Computed surface energy and mean nearest-neighbour distance for a set of films with (100) faces that contain copper

For 11 films with (100) faces that contain copper, the surface energy and mean nearest-neighbour distance were computed with PET-MAD-S 1.6 using UPET 0.3.1, and the results are collected in the following table.

| crystal | crystal structure | film | surface energy (J/m²) | mean nearest-neighbour distance (Å) |
|---|---|---|---|---|
| CdCu2SiTe4(100) | I-42m | 15.2 Å | 0.626 | 2.55 |
| Al4CuRh(100) | I422 | 6.0 Å | 1.732 | 2.47 |
| ThCu2Si2(100) | I4/mmm | 6.1 Å | 1.699 | 2.51 |
| CuAgO(100) | P4_322 | 8.8 Å | 0.888 | 1.91 |
| CuAu3Sn4(100) | C2/m | 5.4 Å | 0.898 | 2.66 |
| BaCu2As2(100) | I4/mmm | 8.4 Å | 0.685 | 2.58 |
| GaCu2BS4(100) | I-4 | 7.6 Å | 1.106 | 2.02 |
| In4CuAg(100) | I422 | 6.8 Å | 0.569 | 2.71 |
| GaCuS2(100) | Pmn2_1 | 3.8 Å | 0.356 | 2.20 |
| Al5Cu(100) | Cmmm | 7.9 Å | 1.233 | 2.68 |
| Al5Cu3Ru2(100) | C2/m | 18.2 Å | 2.297 | 2.48 |

Of the crystals listed, Al5Cu3Ru2(100) has the highest surface energy, 2.297 J/m², and GaCuS2(100) has the lowest surface energy, 0.356 J/m². When the surface energy is compared with the mean nearest-neighbour distance across the table, no systematic trend emerges. For the subset of 3 crystals that contain aluminium, the average surface energy amounts to 1.754 J/m², whereas the other crystals average 0.853 J/m².